### Crystals that contain sulfur: band gaps

The band gaps shown here were obtained from PBEsol calculations in VASP for 9 crystals that contain sulfur. The crystal structures used here had been relaxed beforehand with PBE. The column with the mean atomic mass was added from the formulas and was not an output of the calculations.

```
crystal            mean atomic mass (u)  band gap (eV)
Na2LaLuS4 (C2/m)                   61.0           2.33
MgS (P6_3mc)                       28.2           3.21
Zn3Se2S (Cmcm)                     64.4           0.46
Mg6ZnS7 (R-3m)                     31.1           1.77
Al3GaIn4S12 (R3)                   49.7           0.88
Zr3Te2S (R32)                      93.5           0.00
Cu6Hg3As4S12 (R3)                  66.7           0.20
MgHgS2 (P4/mmm)                    72.3           0.00
Cd6Te2SeS3 (P31m)                  92.1           0.18
```

When the crystals were compared, those with a larger band gap mostly had a lower mean atomic mass. An exception to this was Na2LaLuS4: its band gap (2.33 eV) was larger than that of Mg6ZnS7 (1.77 eV), but its mean atomic mass (61.0 u) was higher than that of Mg6ZnS7 (31.1 u).